## Calculated Fermi velocity, degree of spin polarisation near the Fermi level and formation energy of crystals that contain molybdenum

For 10 crystals that contain molybdenum I computed Fermi velocity, degree of spin polarisation near the Fermi level and formation energy at the PBE level in VASP. The table gives the values. I did not calculate the mean atomic mass. It is taken from the formula of each crystal.

| crystal | mean Fermi velocity (×10⁵ m/s) | degree of spin polarisation (%) | mean atomic mass (u) | formation energy (eV/atom) |
|---|---|---|---|---|
| VMoN2 (P3m1) | 2.40 | 24.9 | 44 | -0.77 |
| MnMo (R-3m) | 3.93 | 5.1 | 75 | 0.34 |
| FeMo (R-3m) | 3.96 | 15.1 | 76 | 0.32 |
| FeNiPtMo (P4mm) | 3.16 | 32.7 | 101 | -0.12 |
| MnMoN2 (P-6m2) | 1.71 | 53.1 | 45 | -0.31 |
| AlFe2Mo (Heusler) | 1.79 | 85.0 | 59 | -0.19 |
| CoRu2Mo (P-6m2) | 3.53 | 0.9 | 89 | 0.13 |
| Ta2CoMo (Heusler) | 3.48 | 47.7 | 129 | -0.14 |
| CrMoC2 (P4/mmm) | 3.73 | 11.8 | 43 | 0.11 |
| CoMoSi (half-Heusler) | 1.81 | 52.6 | 61 | -0.21 |

In most cases a higher Fermi velocity goes along with a lower degree of spin polarisation near the Fermi level. An exception is FeMo: its Fermi velocity (3.96 ×10⁵ m/s) is higher than that of CoRu2Mo (3.53 ×10⁵ m/s), yet its degree of spin polarisation near the Fermi level (15.1 %) is higher than that of CoRu2Mo (0.9 %). I find the highest degree of spin polarisation near the Fermi level for AlFe2Mo (85.0 %) and the lowest for CoRu2Mo (0.9 %).